Shear modulus, elastic constant C11, bulk modulus and elastic constant C44 of crystals of space group P4/mmm that contain oxygen: calculated values

The table lists the shear modulus, elastic constant C11, bulk modulus and elastic constant C44 of 9 crystals of space group P4/mmm that contain oxygen, calculated with MACE-MPA-0 in MACE 0.3.16.

| crystal | shear modulus (GPa) | C11 (GPa) | bulk modulus (GPa) | C44 (GPa) |
|---|---|---|---|---|
| LuScAl2O6 | 131.05 | 403.8 | 208.59 | 117 |
| LaTi2AgO6 | 82.41 | 320.2 | 193.25 | 72 |
| MoSO6 | 124.34 | 363.4 | 185.57 | 80 |
| La2VAlO6 | 85.82 | 301.5 | 183.41 | 84 |
| SrEuTi2O6 | 104.94 | 318.6 | 176.87 | 104 |
| Sr2HfTiO6 | 101.23 | 300.9 | 167.81 | 92 |
| ZrTaPb2O6 | 56.75 | 222.2 | 152.61 | 46 |
| SrSc2PbO6 | 43.05 | 218.3 | 124.57 | 29 |
| Sr2NbBiO6 | 48.71 | 189.8 | 120.29 | 30 |

A higher elastic constant C44 was, as a rule, accompanied by a higher shear modulus. The comparison of Sr2HfTiO6 with MoSO6 ran counter to this: an elastic constant C44 of 92 GPa against 80 GPa came with a shear modulus of 101.23 GPa against 124.34 GPa, so the shear modulus of Sr2HfTiO6 was lower. Of the crystals listed, LuScAl2O6 had the highest shear modulus (131.05 GPa) and SrSc2PbO6 the lowest (43.05 GPa).